Calculations with vdW-DF-cx, run in SIESTA 5.4.2, supplied the minimum direct gap and effective electron mass of the 8 crystals of space group R3 that contain oxygen collected in the table below. The structures themselves were not optimized in this step but had already been relaxed with PBE. One column stands apart: the mean atomic mass is read off the formula, not obtained from the calculations.

| crystal | mean atomic mass (u) | minimum direct gap (eV) | electron mass (mₑ) |
|---|---|---|---|
| ScGaIn2O6 | 44.03 | 2.2 | 0.27 |
| AlGaIn2O6 | 42.23 | 1.9 | 0.21 |
| MgZn5O6 | 37.27 | 1.2 | 0.19 |
| LuGaIn2O6 | 57.03 | 1.9 | 0.23 |
| MgZnSn2O6 | 42.31 | 1.9 | 0.22 |
| CaZnSn2O6 | 43.89 | 2.0 | 0.24 |
| ZnCdSn2O6 | 51.12 | 1.1 | 0.15 |
| YGaIn2O6 | 48.43 | 2.0 | 0.26 |

Broadly speaking, a larger minimum direct gap goes hand in hand with a larger effective electron mass in this table. The effective electron mass spans a range from 0.15 mₑ for ZnCdSn2O6 up to 0.27 mₑ for ScGaIn2O6.